# Calculated net spin moment per atom outside the frozen 4f shells, volume per atom and formation energy of crystals that contain cobalt

Using PBE in VASP 6.6.1, we calculated the net spin moment per atom outside the frozen 4f shells, volume per atom and formation energy of 9 crystals that contain cobalt, and the results are collected in the table below. The mean atomic mass needs no calculation of this kind, as it follows from the formula alone.

| crystal | structure | net moment per atom, without frozen 4f (μB) | volume per atom (Å³) | mean atomic mass (u) | formation energy (eV/atom) |
|---|---|---|---|---|---|
| HoFe6Co6C6 | R-3m | 0.293 | 9.4 | 48.72 | 0.017 |
| Nd2Ga2Co15 | R-3m | 1.098 | 13.3 | 69.05 | −0.077 |
| NdCo2SnPb | P4/nmm | 0.000 | 20.8 | 117.60 | −0.139 |
| Ho14Mg6CoRh3 | Cm | 0.000 | 25.9 | 117.60 | −0.327 |
| La2Tm3Ga2Co3 | I2_13 | 0.000 | 21.1 | 110.09 | −0.330 |
| Er2Ga9Co3 | Cmcm | 0.000 | 15.7 | 81.34 | −0.474 |
| Dy2Zn2CoRh | Pnma | 0.000 | 18.2 | 102.93 | −0.504 |
| ErCoGe | Pnma | 0.000 | 17.1 | 99.61 | −0.676 |
| Ho2Co12P7 | P-6 | 0.236 | 11.9 | 59.71 | −0.817 |

The volume per atom and the mean atomic mass move together for most of these crystals, a larger volume per atom generally coming with a higher mean atomic mass. One pair that breaks the pattern is La2Tm3Ga2Co3 and NdCo2SnPb. Although La2Tm3Ga2Co3 has a larger volume per atom (21.1 Å³, compared with 20.8 Å³ for NdCo2SnPb), its mean atomic mass is lower (110.09 u, compared with 117.60 u). Of all the crystals here, Ho14Mg6CoRh3 has the largest volume per atom, at 25.9 Å³, and HoFe6Co6C6 the smallest volume per atom, at 9.4 Å³.